# The work function and maximum atomic spin moment of films that contain nickel

For 14 films that contain nickel, the work function and maximum atomic spin moment were calculated with PBEsol using GPAW 26.7.0, and the results are given in the following table.

```
crystal          crystal structure                     film  work function (eV)  max. spin moment of an atom (μB)
Fe4Ni(100)                    C2/m                    5.7 Å               4.208                             2.777
FeNi(001)                        –   8 Å, Fe at the surface               4.281                             2.834
Fe3Ni2Pt(100)                 C2/m                   11.5 Å               4.323                             2.942
NiCu(11-20)                      –   7 Å, Cu at the surface               4.542                             0.551
CoNiCu(100)                   Imm2                    6.1 Å               4.575                             1.867
Co2Ni2Cu(001)                 Immm                   12.4 Å               4.584                             1.857
Tl2NiSnTe4(100)              I-42m                    4.2 Å               4.620                             0.941
Fe3Co2Ni5(110)                   –   9 Å, Co at the surface               4.734                             2.606
NiCu4Ru2(001)                    –   8 Å, Ru at the surface               4.912                             0.494
CoNi2CuRu(001)                   –  12 Å, Ru at the surface               5.056                             1.701
NiPt2Ir(010)                     –   8 Å, Ni at the surface               5.199                             0.289
Ni3Pd(110)                    Pmmm                    8.3 Å               5.204                             0.804
Ni2AgAu(110)                     –   8 Å, Au at the surface               5.250                             0.480
Fe3Ni2Mo3(111)                   –   8 Å, Mo at the surface               5.269                             1.470
```

Crystals with a larger maximum atomic spin moment tended to have a smaller work function. Compared with NiCu(11-20), Fe3Co2Ni5(110) had a larger maximum atomic spin moment, 2.606 μB against 0.551 μB, and yet a larger work function, 4.734 eV against 4.542 eV, contrary to the tendency. The tendency was likewise broken by Fe3Ni2Mo3(111) relative to NiCu4Ru2(001). With 1.470 μB, the maximum atomic spin moment of Fe3Ni2Mo3(111) was larger than the 0.494 μB of NiCu4Ru2(001), whereas the work function of Fe3Ni2Mo3(111) was larger, at 5.269 eV compared with 4.912 eV. The work function ranged from 4.208 eV for Fe4Ni(100) to 5.269 eV for Fe3Ni2Mo3(111).